Calculated maximum atomic spin moment and volume per atom across crystals that contain oxygen

The table below lists the maximum atomic spin moment and volume per atom of 8 crystals that contain oxygen, all calculated with revTPSS in VASP 6.6.1.

| crystal | max. spin moment of an atom (μB) | volume per atom (Å³) |
|---|---|---|
| CaFeSO (Cmc2_1) | 3.13 | 16.9 |
| TiV2WO8 (Pm) | 1.53 | 10.6 |
| BiFeO3 (R3m) | 3.77 | 12.8 |
| Ga2FeO4 (spinel) | 3.52 | 10.7 |
| TbO (rock salt) | 5.53 | 14.0 |
| NdO (rock salt) | 3.13 | 15.5 |
| FeHO2 (C2/c) | 3.81 | 9.0 |
| Mn2FeO4 (spinel) | 3.84 | 10.7 |

For these crystals, maximum atomic spin moment and volume per atom do not follow each other in any clear way. For volume per atom, the extremes are CaFeSO (16.9 Å³), with the largest value, and FeHO2 (9.0 Å³), with the smallest value.